The maximum atomic spin moment and volume per atom of crystals that contain tungsten, as calculated

The table below gives the maximum atomic spin moment and volume per atom of 10 crystals that contain tungsten, as calculated with PBE in VASP 6.6.1.

\begin{tabular}{lrrr}
\hline
crystal & structure & max. spin moment of an atom (μB) & volume per atom (Å³) \\
\hline
Ni2W4B & Fd-3m & 0.0 & 13.2 \\
TaCo6W & P-6m2 & 0.4 & 11.7 \\
NaLiCuW2O8 & P1 & 0.6 & 12.0 \\
VW3Si5 & Imm2 & 0.8 & 13.9 \\
FeOsWB2 & Pnnm & 1.1 & 10.4 \\
CrWCN & R3m & 1.3 & 9.9 \\
ZrFe2WSi2 & Pm & 1.6 & 13.8 \\
FeW2B2 & P4/mbm & 1.6 & 10.6 \\
TaFe4W & P-3m1 & 1.6 & 12.6 \\
Hf2VWO8 & C2/m & 2.1 & 12.0 \\
\hline
\end{tabular}

When the crystals are compared by maximum atomic spin moment and by volume per atom, no clear connection between the two is found. The volume per atom is largest for VW3Si5 (13.9 Å³) and smallest for CrWCN (9.9 Å³).